### A comparison of formation energy, density and volume per atom across crystals of four elements

For 8 crystals of four elements, the formation energy, density and volume per atom were calculated with MACE-MPA-0, using MACE, and the results are collected in the following table.

| crystal | structure | formation energy (eV/atom) | density (g/cm³) | volume per atom (Å³) |
|---|---|---|---|---|
| TiTaNb2N4 | R-3m | -1.1753 | 9.189 | 10.6 |
| InCuSn2O6 | R3 | -1.4970 | 6.643 | 12.8 |
| Ti3Co2NiSi3 | Amm2 | -0.8014 | 5.723 | 13.0 |
| TiVSi3Ge | C2 | -0.4170 | 5.137 | 13.8 |
| ZrTaAlC | P3m1 | -0.6106 | 8.247 | 15.7 |
| Al2In4PN5 | P3m1 | -0.2860 | 5.408 | 15.7 |
| Al2Ga3As3P2 | R3m | -0.4503 | 4.086 | 22.3 |
| AlInBiP | R3m | -0.1066 | 5.365 | 29.5 |

AlInBiP stands at the upper end of the range, with a volume per atom of 29.5 Å³, and TiTaNb2N4 at the lower end, with 10.6 Å³. The volume per atom and the formation energy rise together in most cases, though not in every pair of crystals. ZrTaAlC departs from this tendency. Its volume per atom is larger than that of TiVSi3Ge (15.7 Å³ against 13.8 Å³), yet its formation energy is lower (-0.6106 eV/atom against -0.4170 eV/atom). A similar volume per atom does not guarantee a similar formation energy: InCuSn2O6 and Ti3Co2NiSi3, at 12.8 Å³ and 13.0 Å³, have a formation energy of -1.4970 eV/atom and -0.8014 eV/atom respectively. The 3 crystals that contain phosphorus have a mean volume per atom of 22.5 Å³, compared with 13.2 Å³ for the remainder.